Below are the band gap, density of states near the Fermi level and volume per atom of 13 crystals that contain barium. All values come from PBEsol calculations run in GPAW 26.7.0.

| crystal | structure | band gap (eV) | DOS within 0.2 eV of the Fermi level (states/eV per atom) | volume per atom (Å³) |
|---|---|---|---|---|
| BaNiS2 | P4/nmm | 0.000 | 0.46 | 20.8 |
| BaIr2B2 | I4/mmm | 0.000 | 0.25 | 17.3 |
| Ba2Bi | I4/mmm | 0.000 | 0.67 | 43.3 |
| BaFeO3 | cubic perovskite | 0.000 | 0.23 | 11.9 |
| BaIn3 | Cu3Au type | 0.000 | 0.60 | 29.5 |
| BaNbMnSb2 | I-4m2 | 0.000 | 0.57 | 25.5 |
| Ba2AuSbS4 | Pmmm | 0.000 | 0.28 | 28.0 |
| BaSrZrNbO6 | F-43m | 0.000 | 0.20 | 13.8 |
| Ba2CaReS6 | I4/m | 0.000 | 0.49 | 23.9 |
| Ba2Sb | I4/mmm | 0.000 | 0.70 | 41.3 |
| Ba2Sn3 | Immm | 0.000 | 0.57 | 34.3 |
| BaSrPb2O6 | P4/mmm | 0.000 | 0.27 | 15.4 |
| Ba2TaSbO6 | P4/mmm | 0.000 | 0.12 | 14.9 |

Where the density of states near the Fermi level is higher, the volume per atom is mostly larger too. The tendency does not hold for BaFeO3 and Ba2TaSbO6. Although the density of states near the Fermi level of BaFeO3, 0.23 states/eV per atom, is higher than that of Ba2TaSbO6, 0.12 states/eV per atom, its volume per atom of 11.9 Å³ is smaller than the 14.9 Å³ of Ba2TaSbO6. Another case runs against the trend: Ba2CaReS6 has a higher density of states near the Fermi level than Ba2AuSbS4 (0.49 states/eV per atom and 0.28 states/eV per atom), but the volume per atom of Ba2CaReS6 is smaller, with 23.9 Å³ against 28.0 Å³. The mean volume per atom is 14.0 Å³ for the 4 crystals that contain oxygen and 29.3 Å³ for the others.